Computed band gap, mean nearest-neighbour distance and density of crystals of space group R-3m

Calculated band gap, mean nearest-neighbour distance and density of 11 crystals of space group R-3m are collected in the table. All values were obtained with optB88-vdW in CP2K.

```
crystal,band gap (eV),mean nearest-neighbour distance (Å),density (g/cm³)
CaCN2,3.518,1.5475,2.3
RbLuO2,3.300,2.4266,7.4
LaAgO2,2.805,2.1675,5.8
B6As,2.672,1.7862,3.6
B6P,2.468,1.7637,2.6
B6Sb,2.226,1.8192,4.2
Ca2PI,1.702,2.9893,3.3
B6Bi,0.983,1.8292,5.9
Ta5Nb,0.000,2.8445,14.7
HgPbTe2,0.000,3.1794,8.3
NbGaS4,0.000,2.5613,4.1
```

The mean nearest-neighbour distance spans from 1.5475 Å for CaCN2 to 3.1794 Å for HgPbTe2. A larger mean nearest-neighbour distance is, in most cases, accompanied by a smaller band gap. RbLuO2 departs from this trend. Its mean nearest-neighbour distance is larger than that of B6P (2.4266 Å against 1.7637 Å), yet its band gap is larger (3.300 eV against 2.468 eV). Going down the group (B6P 1.7637 Å, B6As 1.7862 Å, B6Sb 1.8192 Å, B6Bi 1.8292 Å), the mean nearest-neighbour distance increases at every step.